## Calculated band gap and electron affinity of films with (11-20) faces that contain sulfur

Below are 11 films with (11-20) faces that contain sulfur. For each, the band gap and electron affinity were calculated. The calculations used PBE+D3(BJ) in VASP. The geometries were not relaxed in these runs. They had been relaxed with PBEsol before.

<table>
<tr><th>crystal</th><th>crystal structure</th><th>film</th><th>band gap (eV)</th><th>electron affinity (eV)</th></tr>
<tr><td>GaCuTeS(11-20)</td><td>R3m</td><td>6.0 Å</td><td>0.30</td><td>4.6</td></tr>
<tr><td>Zn3Hg2SeS4(11-20)</td><td>R3m</td><td>7.9 Å</td><td>1.65</td><td>4.3</td></tr>
<tr><td>Cd5TeSeS3(11-20)</td><td>R3m</td><td>8.5 Å</td><td>1.47</td><td>4.2</td></tr>
<tr><td>Zn3Cd2S5(11-20)</td><td>R3m</td><td>5.9 Å</td><td>2.32</td><td>3.7</td></tr>
<tr><td>CdZnS2(11-20)</td><td>P3m1</td><td>5.9 Å</td><td>2.35</td><td>3.7</td></tr>
<tr><td>Zn3SeS2(11-20)</td><td>P3m1</td><td>7.7 Å</td><td>2.33</td><td>3.6</td></tr>
<tr><td>MgZn3S4(11-20)</td><td>P3m1</td><td>9.6 Å</td><td>2.81</td><td>3.3</td></tr>
<tr><td>Mg2Zn3S5(11-20)</td><td>R3m</td><td>7.7 Å</td><td>2.87</td><td>3.3</td></tr>
<tr><td>Zn2SeS(11-20)</td><td>R3m</td><td>3.9 Å</td><td>2.67</td><td>3.2</td></tr>
<tr><td>NaBiS2(11-20)</td><td>R-3m</td><td>4.0 Å</td><td>2.33</td><td>2.5</td></tr>
<tr><td>La2SO2(11-20)</td><td>P-3m1</td><td>8.0 Å</td><td>2.56</td><td>1.6</td></tr>
</table>

The electron affinity is largest for GaCuTeS(11-20) and smallest for La2SO2(11-20). The values are 4.6 eV and 1.6 eV. Where the band gap is larger, the electron affinity is mostly smaller. Mg2Zn3S5(11-20) and La2SO2(11-20) break the tendency. With 2.87 eV, the band gap of Mg2Zn3S5(11-20) is larger than the 2.56 eV of La2SO2(11-20). Its electron affinity, 3.3 eV, is larger than the 1.6 eV of La2SO2(11-20). The tendency fails for MgZn3S4(11-20) and NaBiS2(11-20) too. With 2.81 eV against 2.33 eV, MgZn3S4(11-20) has the larger band gap. Its electron affinity, 3.3 eV, is larger than the 2.5 eV found for NaBiS2(11-20). The band gap is almost equal for Zn3Cd2S5(11-20) (2.32 eV) and NaBiS2(11-20) (2.33 eV). The electron affinity is not: 3.7 eV for Zn3Cd2S5(11-20), 2.5 eV for NaBiS2(11-20).